### Calculated values of band gaps for crystals of space group P31m

For 9 crystals of space group P31m, I calculated the band gaps with PBEsol as implemented in GPAW. The results are collected in the following table. Before these calculations, I relaxed all structures with PBE. Note on the mean atomic mass: it follows from the formula and does not depend on the calculations.

| crystal | band gap (eV) | mean atomic mass (u) |
|---|---|---|
| Al5GaSb6 | 0.67 | 78 |
| Al5GaAs6 | 1.27 | 55 |
| Cs3As5O9 | 3.07 | 54 |
| Al3GaIn2P5N | 0.60 | 46 |
| HfTa2Si9C12 | 0.00 | 39 |
| GaIn2B3P3N3 | 0.00 | 39 |
| Al3GaIn2N6 | 1.40 | 39 |
| ScAl2Ga3N6 | 2.60 | 33 |
| B6AsP2N3 | 0.45 | 20 |

For these crystals, knowing the mean atomic mass says little about the band gap. The mean atomic mass of Al5GaAs6 (55 u) is close to that of Cs3As5O9 (54 u), whereas the band gap is 1.27 eV for Al5GaAs6 and 3.07 eV for Cs3As5O9.

Band gaps calculated with PBEsol are usually smaller than measured ones.